Calculated density and volume per atom of crystals that contain aluminium

For 11 crystals that contain aluminium, the density and volume per atom were calculated with LDA. The calculations were run in GPAW, and the results are collected in the table below. The column of mean atomic masses is derived from the formula, not from the calculations.

| crystal | structure | density (g/cm³) | mean atomic mass (u) | volume per atom (Å³) |
|---|---|---|---|---|
| ScAl2Ni | P4/mmm | 4.4 | 39.4 | 14.82 |
| Al2TlP3 | I-4m2 | 4.4 | 58.5 | 21.88 |
| AlIn3B2As6 | Cm | 5.5 | 70.2 | 21.26 |
| Al3GaP4 | Cc | 2.8 | 34.3 | 20.09 |
| AlAg | R-3m | 7.1 | 67.4 | 15.71 |
| YScAl2O6 | P4/mmm | 5.0 | 28.4 | 9.46 |
| LaScAlBiO6 | R3 | 7.3 | 51.6 | 11.70 |
| LaAl4 | I4/mmm | 4.0 | 49.4 | 20.29 |
| Al2CoO4 | spinel | 4.6 | 25.3 | 9.22 |
| AlP2N3 | P-3m1 | 3.1 | 21.8 | 11.71 |
| AlGaAg2Te4 | I-4 | 5.9 | 102.9 | 28.77 |

The volume per atom ranges from 9.22 Å³ for Al2CoO4 to 28.77 Å³ for AlGaAg2Te4. The table shows a tendency for the mean atomic mass to grow as the volume per atom grows.

The tendency does not hold for Al3GaP4 and LaScAlBiO6. Of the two, Al3GaP4 has the larger volume per atom, at 20.09 Å³ compared with 11.70 Å³. Its mean atomic mass, however, is lower: 34.3 u compared with 51.6 u. Among the 3 entries that contain oxygen, the mean volume per atom is 10.13 Å³. Among the other entries, it is 19.32 Å³.